Calculated with HSE06@PBE in GPAW, the minimum direct gaps of 10 crystals of space group P2_1/c are collected in the table below. All calculations use structures previously relaxed with PBEsol. Of the quantities shown, the mean atomic mass is the one set by the formula alone.

| crystal | minimum direct gap (eV) | mean atomic mass (u) |
|---|---|---|
| Sn2As2O7 | 3.26 | 45.4 |
| AgP2 | 1.34 | 56.6 |
| NaAuCl4 | 2.77 | 60.3 |
| KAgO2 | 2.28 | 44.7 |
| BaPO3 | 6.63 | 43.3 |
| PtI2 | 1.85 | 149.6 |
| RbAlBr4 | 3.86 | 72.0 |
| RuP4 | 1.49 | 45.0 |
| Bi2O3 | 3.43 | 93.2 |
| RuSbS | 1.81 | 85.0 |

Across the table, the minimum direct gap says little about the mean atomic mass.